**Calculated volume per atom and density of crystals of space group R-3m**

For 12 crystals of space group R-3m, the table lists volume per atom and density. These are calculated values, obtained with WC in SIESTA 5.4.2. The mean atomic mass isn't a calculated result, of course: it follows directly from the formula.

| crystal | volume per atom (Å³) | mean atomic mass (u) | density (g/cm³) |
|---|---|---|---|
| LiAg4F5 | 12.83 | 53 | 6.902 |
| Y3InN4 | 13.98 | 55 | 6.497 |
| AgGaS2 | 20.18 | 60 | 4.972 |
| LuSiO | 16.00 | 73 | 7.579 |
| SiSn | 27.14 | 73 | 4.490 |
| Au2ClO3 | 16.06 | 80 | 8.226 |
| Y4Se3 | 25.09 | 85 | 5.603 |
| GeSb2Te4 | 29.61 | 118 | 6.621 |
| YTlTe2 | 33.33 | 137 | 6.832 |
| HfSn | 21.90 | 149 | 11.269 |
| Bi4Se3 | 30.30 | 153 | 8.399 |
| Bi | 34.97 | 209 | 9.923 |

There is a general tendency for the mean atomic mass to be higher where the volume per atom is larger. Take SiSn and HfSn, which do not fit: the volume per atom of SiSn is larger (27.14 Å³, against 21.90 Å³ for HfSn), whilst its mean atomic mass is lower (73 u, against 149 u). The volume per atom ranges from 12.83 Å³ for LiAg4F5 up to 34.97 Å³ for Bi.